Using SevenNet at the SevenNet-l3i5 level, we calculated the elastic constant C13 and volume per atom of 19 crystals of space group P4/mmm. The table summarizes the results.

```
crystal	C13 (GPa)	volume per atom (Å³)
Pb2TeS	11.18	31.5
Ba3ZnP2O	24.76	31.2
RbLaZr2S6	44.85	25.2
MgPbSeS	24.43	24.6
NbTeF2	7.50	23.3
GaAlP2	44.29	16.3
KLaZr2O6	92.12	14.6
Ni3RuSi8	168.78	13.8
Sr2ZrTiO6	85.86	13.6
Sr3Ti2NbO9	91.81	12.8
Al4Co2NiPt	164.74	12.5
Al4Co3Pt	161.27	12.3
NaLaTi2O6	122.07	12.0
SrCaFe2O6	82.37	11.6
MnNi6Pt	158.52	11.5
HfWCN	126.52	11.4
Co7Ru	142.61	11.2
Fe5Co4Pt	193.82	11.2
SrHfAl2O6	106.23	10.2
```

With 31.5 Å³, Pb2TeS shows the largest volume per atom. SrHfAl2O6 shows the smallest, with 10.2 Å³. Crystals with a higher elastic constant C13 tend to have a smaller volume per atom. Ni3RuSi8 departs from this trend: its elastic constant C13 of 168.78 GPa exceeds the 106.23 GPa of SrHfAl2O6, yet its volume per atom of 13.8 Å³ is larger than the 10.2 Å³ of SrHfAl2O6.